**Point defects in crystals that contain palladium: gap between filled and empty levels and maximum atomic spin moment**

Using Quantum ESPRESSO with PBE, we computed the gap between filled and empty levels and maximum atomic spin moment of 6 point defects in crystals that contain palladium. The table summarizes the results.

| crystal | crystal structure | defect | gap between filled and empty levels (eV) | max. spin moment of an atom (μB) |
|---|---|---|---|---|
| CaPdBr6 | R-3 | Ir-doped, cell of 32 atoms | 0.00 | 0.41 |
| KPd2O3 | R-3m | N-doped, cell of 24 atoms | 0.00 | 0.21 |
| Li2PdP2O7 | Imma | F-doped, cell of 24 atoms | 0.08 | 0.62 |
| LiPdClO6 | P312 | H interstitial, cell of 28 atoms | 0.13 | 0.15 |
| BaPdF4 | I4/mcm | Ba vacancy, cell of 23 atoms | 0.00 | 0.30 |
| Cs2PdCl4 | P4/mmm | Cl vacancy, cell of 27 atoms | 0.62 | 0.56 |

Here the maximum atomic spin moment does not follow the gap between filled and empty levels in any obvious way.